### Density of states near the Fermi level and defect formation energy of hafnium vacancies in crystals that contain nitrogen

The table we put together listed the density of states near the Fermi level and defect formation energy of 9 hafnium vacancies in crystals that contain nitrogen, all calculated with PBEsol in Quantum ESPRESSO 7.5.

```json
[
  {"crystal": "HfMoN2", "crystal structure": "P-6m2", "defect": "Hf vacancy, cell of 31 atoms", "DOS within 0.4 eV of the Fermi level (states/eV per atom)": 0.49, "defect formation energy (eV)": 3.457},
  {"crystal": "Hf2TiN3", "crystal structure": "I4/mmm", "defect": "Hf vacancy, cell of 29 atoms", "DOS within 0.4 eV of the Fermi level (states/eV per atom)": 0.28, "defect formation energy (eV)": 2.838},
  {"crystal": "ZrHf5N6", "crystal structure": "C2/m", "defect": "Hf vacancy (site 2 of 3), cell of 35 atoms", "DOS within 0.4 eV of the Fermi level (states/eV per atom)": 0.27, "defect formation energy (eV)": 2.523},
  {"crystal": "ZrHf4CN4", "crystal structure": "R3m", "defect": "Hf vacancy (site 2 of 4), cell of 29 atoms", "DOS within 0.4 eV of the Fermi level (states/eV per atom)": 0.24, "defect formation energy (eV)": 5.329},
  {"crystal": "Hf5CN4", "crystal structure": "I4/m", "defect": "Hf vacancy (next to 2 C and 4 N), cell of 29 atoms", "DOS within 0.4 eV of the Fermi level (states/eV per atom)": 0.22, "defect formation energy (eV)": 3.749},
  {"crystal": "Hf4CN3", "crystal structure": "I4/mmm", "defect": "Hf vacancy (next to 2 C and 4 N), cell of 31 atoms", "DOS within 0.4 eV of the Fermi level (states/eV per atom)": 0.21, "defect formation energy (eV)": 4.288},
  {"crystal": "HfTiCN", "crystal structure": "P4/mmm", "defect": "Hf vacancy, −1% biaxial strain in the (001) plane, cell of 31 atoms", "DOS within 0.4 eV of the Fermi level (states/eV per atom)": 0.21, "defect formation energy (eV)": 5.382},
  {"crystal": "Hf3TiC2N2", "crystal structure": "R3m", "defect": "Hf vacancy (site 1 of 3), cell of 31 atoms", "DOS within 0.4 eV of the Fermi level (states/eV per atom)": 0.19, "defect formation energy (eV)": 6.252},
  {"crystal": "Hf2CN", "crystal structure": "R-3m", "defect": "Hf vacancy, cell of 27 atoms", "DOS within 0.4 eV of the Fermi level (states/eV per atom)": 0.16, "defect formation energy (eV)": 5.557}
]
```

The Hf vacancy in HfMoN2 stood out with the highest density of states near the Fermi level of the set, 0.49 states/eV per atom, and the Hf vacancy in Hf2CN with the lowest density of states near the Fermi level, 0.16 states/eV per atom. As a tendency rather than a strict rule, the crystals with the higher densities of states near the Fermi level had the lower defect formation energies. One exception was the Hf vacancy in HfMoN2 against the Hf vacancy in ZrHf5N6. The Hf vacancy in HfMoN2 had the higher density of states near the Fermi level (0.49 states/eV per atom against 0.27 states/eV per atom), yet its defect formation energy was higher, 3.457 eV against 2.523 eV. When we split the table, the 6 crystals that contain carbon averaged a density of states near the Fermi level of 0.20 states/eV per atom and the rest one of 0.35 states/eV per atom. We treated the defects as neutral. Their energies assumed that atoms were exchanged with the pure elements.